## Calculated mean nearest-neighbour distance, Debye temperature and Young's modulus of crystals that contain nitrogen

In the following table, 10 crystals that contain nitrogen are compared by their mean nearest-neighbour distance, Debye temperature and Young's modulus, each value calculated with PET-OMat-S in UPET.

```
crystal      structure  mean nearest-neighbour distance (Å)  elastic Debye temperature (K)  Young's modulus (GPa)
Zr2Ti3N5          C2/m                                2.143                         701.21                    340
Ti2NbVCr2N6       P3m1                                2.086                         694.45                    316
CrFeCN            P3m1                                1.899                         352.37                     81
TaNb7N8          P-6m2                                2.221                         662.89                    449
B3P2N             P3m1                                1.775                        1058.25                    346
Nb3V2CN4          R-3m                                2.155                         556.39                    255
Sc2InN3          P-3m1                                2.274                         633.79                    273
Sc6InN7           R-3m                                2.264                         752.12                    321
ScAlGa2N4          R3m                                2.124                         737.52                    322
TlMo3N           Pm-3m                                2.271                         408.90                    269
```

Among these crystals, the highest Debye temperature belongs to B3P2N (1058.25 K) and the lowest Debye temperature to CrFeCN (352.37 K). A tendency can be seen for the Young's modulus to be higher in crystals whose Debye temperature is higher. Sc6InN7 and TaNb7N8 run against this tendency: the Debye temperature of Sc6InN7 is higher (752.12 K against 662.89 K), yet its Young's modulus is lower (321 GPa against 449 GPa).

These calculations leave open whether each crystal can be made. Several may exist only on paper.